**Numerical experiment: density, bulk modulus and formation energy of crystals that contain indium**

In this experiment 8 crystals that contain indium were calculated with PBEsol in the unnamed plane-wave code, and their density, bulk modulus and formation energy are set out below. The column of mean atomic mass derives from the formula alone, not from the calculations.

| crystal | structure | density (g/cm³) | mean atomic mass (u) | bulk modulus (GPa) | formation energy (eV/atom) |
|---|---|---|---|---|---|
| InAgAuSb | P3m1 | 10.0 | 135 | 82.8 | -0.0943 |
| InN | rock salt | 8.5 | 64 | 178.8 | 0.1680 |
| InAgSe2 | R-3m | 7.3 | 95 | 74.3 | -0.3270 |
| Zn3InSe3S | P4/mmm | 6.3 | 72 | 80.0 | -0.4409 |
| BaIn2 | P4/nmm | 6.1 | 122 | 27.7 | -0.4891 |
| AlIn4Sb5 | Cm | 5.4 | 110 | 44.4 | -0.0768 |
| BaInIO2 | Cmcm | 5.4 | 82 | 34.0 | -1.9032 |
| AlIn3Sb3As | Amm2 | 5.4 | 101 | 47.2 | -0.0864 |

On the whole, the density is higher where the bulk modulus is higher. A departure from this is found for AlIn4Sb5 and BaIn2. Although the bulk modulus of AlIn4Sb5 is higher (44.4 GPa versus 27.7 GPa), its density is lower (5.4 g/cm³ versus 6.1 g/cm³). Of the crystals in the table, InN has the highest bulk modulus, at 178.8 GPa, and BaIn2 the lowest, at 27.7 GPa.